### Volume per atom and density calculated for crystals that contain gallium

For 15 crystals that contain gallium we have calculated the volume per atom and density with WC, using SIESTA, and the results are collected in the following table. The mean atomic mass needs no calculation of this kind, since the formula determines it.

| crystal | structure | volume per atom (Å³) | density (g/cm³) | mean atomic mass (u) |
|---|---|---|---|---|
| GaCu6Sn | P-3m1 | 13.0 | 9.08 | 71 |
| GaInN2 | R-3m | 11.3 | 7.84 | 53 |
| GaTlTe2 | I4/mcm | 30.0 | 7.32 | 132 |
| GaInN2 | P-4m2 | 13.6 | 6.48 | 53 |
| AlGaAu2S4 | I-4 | 21.0 | 6.11 | 77 |
| Sc4AlGa2InN8 | Cm | 10.7 | 5.56 | 36 |
| Ga2InSbAs2 | P3m1 | 27.1 | 5.37 | 88 |
| GaInAs2 | P-4m2 | 26.0 | 5.34 | 84 |
| Al2Ga3InSb6 | P3m1 | 30.3 | 5.06 | 92 |
| Ga3As2P | Imm2 | 22.2 | 4.86 | 65 |
| Al2Ga | CdI2 type | 16.6 | 4.12 | 41 |
| Ga2S3 | Cc | 21.2 | 3.68 | 47 |
| Al2Ga2AsP3 | Pm | 21.3 | 3.53 | 45 |
| Al2GaAsP2 | P3m1 | 21.5 | 3.35 | 43 |
| GaAlP2 | Pmc2_1 | 20.7 | 3.19 | 40 |

The largest volume per atom in the table belongs to Al2Ga3InSb6 (30.3 Å³), the smallest to Sc4AlGa2InN8 (10.7 Å³). On the whole, the mean atomic mass is higher where the volume per atom is larger. This is a tendency, not a strict law. One departure from the rule is found in Al2GaAsP2, whose volume per atom of 21.5 Å³ is larger than the 13.0 Å³ of GaCu6Sn, while its mean atomic mass of 43 u is lower than the 71 u of GaCu6Sn.